**Films with (100) faces: work function and density of states near the Fermi level**

The table below lists work function and density of states near the Fermi level for 18 films with (100) faces, all calculated at the r2SCAN level with GPAW. All structures come from an earlier relaxation with PBEsol.

| crystal | crystal structure | film | work function (eV) | DOS within 0.2 eV of the Fermi level (states/eV per atom) |
|---|---|---|---|---|
| Sc3Pb(100) | I4/mmm | 6.5 Å | 3.537 | 1.46 |
| Ta3VW(100) | – | 7 Å, V at the surface | 4.077 | 1.07 |
| Ta2Si(100) | I4/mcm | 9.2 Å | 3.780 | 0.78 |
| MgSc2Ga2(100) | P4/mbm | 14.5 Å | 3.602 | 0.71 |
| Cu3Se2(100) | P-42_1m | 6.2 Å | 5.537 | 0.69 |
| ZrCuSiAs(100) | P4/nmm | 5.5 Å | 4.631 | 0.56 |
| VReSi4(100) | – | 8 Å, Si at the surface | 4.542 | 0.55 |
| Ta2AsP(100) | Imm2 | 8.4 Å | 4.841 | 0.49 |
| Co3PtGe4(100) | – | 11 Å, Pt at the surface | 5.106 | 0.48 |
| Nb3Pt2W3Si6Ge4(100) | – | 12 Å, Pt at the surface | 4.784 | 0.47 |
| HfTiSi2(100) | – | 7 Å, Hf at the surface | 3.607 | 0.45 |
| TaAlGa2(100) | I-4m2 | 7.6 Å | 4.504 | 0.44 |
| BaMgAlGe2(100) | – | 9 Å, Al at the surface | 3.288 | 0.38 |
| ZrPtSi2(100) | Pmn2_1 | 8.1 Å | 4.155 | 0.35 |
| MoP2(100) | C2/m | 14.7 Å | 4.665 | 0.29 |
| Li4NiPdAs4(100) | C2/m | 6.3 Å | 3.305 | 0.19 |
| K2Au3(100) | Immm | 9.7 Å | 2.865 | 0.16 |
| BiAs(100) | – | 11 Å, As at the surface | 4.372 | 0.10 |

Ranked by density of states near the Fermi level, Sc3Pb(100) stands at the top with 1.46 states/eV per atom and BiAs(100) at the bottom with 0.10 states/eV per atom. In this table, work function and density of states near the Fermi level show no clear relation to each other. The work function of Ta3VW(100) (4.077 eV) is close to that of ZrPtSi2(100) (4.155 eV), but the density of states near the Fermi level is not: 1.07 states/eV per atom compared with 0.35 states/eV per atom.